The table lists 13 films with (111) faces with their work function and density of states near the Fermi level, all calculated with r2SCAN in VASP. Before these calculations, the structures had been relaxed with PBEsol.

| crystal | crystal structure | film | work function (eV) | DOS within 0.2 eV of the Fermi level (states/eV per atom) |
|---|---|---|---|---|
| Au(111) | fcc | 14.1 Å | 5.187 | 0.27 |
| HfTaIr6(111) | – | 9 Å, Ta at the surface | 5.101 | 0.96 |
| HfVIr6(111) | – | 9 Å, V at the surface | 5.064 | 1.07 |
| Fe3Ni(111) | Cu3Au type | 6.0 Å | 5.063 | 1.01 |
| Ni(111) | fcc | 10.0 Å | 4.875 | 1.07 |
| HfIr3(111) | Cu3Au type | 4.5 Å | 4.553 | 0.67 |
| Ru3Sb(111) | Cu3Au type | 6.8 Å | 4.455 | 1.51 |
| IrSn2(111) | fluorite | 3.7 Å | 4.377 | 0.37 |
| W(111) | Pm-3n | 5.5 Å | 4.367 | 1.00 |
| ScAl3(111) | Cu3Au type | 7.1 Å | 4.286 | 0.50 |
| Nb7Mo2(111) | – | 8 Å, Mo at the surface | 4.183 | 0.94 |
| Cr(111) | – | 11 Å, Cr at the surface | 4.168 | 0.93 |
| V2Cr7(111) | – | 7 Å, V at the surface | 3.823 | 0.99 |

Sorted by work function, the crystals show no clear pattern in their densities of states near the Fermi level. Of the crystals in the table, Au(111) has the largest work function, 5.187 eV, and V2Cr7(111) the smallest, 3.823 eV. The mean work function is 4.906 eV for the 3 crystals that contain hafnium and 4.478 eV for those that do not.